### Point defects in crystals that contain silicon: maximum gap near the Fermi level and maximum atomic spin moment

We collect here the maximum gap near the Fermi level and maximum atomic spin moment of 9 point defects in crystals that contain silicon. r2SCAN calculations in the unnamed plane-wave code provide every value.

```
crystal,crystal structure,defect,max. gap near the Fermi level (eV),max. spin moment of an atom (μB)
ZrSiC2,P3m1,"B-doped, cell of 48 atoms",0.5,0.184
Si3Ge3N8,P-6,"C-doped, cell of 42 atoms",2.1,0.428
ZnSiO3,R-3,"Au-doped, cell of 40 atoms",2.3,0.505
Ge2SiN4,Pm,"N vacancy (site 8 of 8), cell of 41 atoms",1.0,0.067
SiO2,I-42d,"Ga-doped, cell of 48 atoms",6.2,0.127
Y2Si2O7,C2/m,25% Ga,5.0,0.466
YScSiO5,C2,"Cl-doped, cell of 32 atoms",4.5,0.275
ZrHfSiGeO8,I-4,"Nb-doped, cell of 48 atoms",2.9,0.538
La2Si2O7,P2_1/m,12.5% Bi,2.9,0.293
```

We find no clear connection between the maximum atomic spin moment and the maximum gap near the Fermi level among these crystals. Nb-doped ZrHfSiGeO8 has the largest maximum atomic spin moment in the table, 0.538 μB, and the N vacancy in Ge2SiN4 the smallest, 0.067 μB.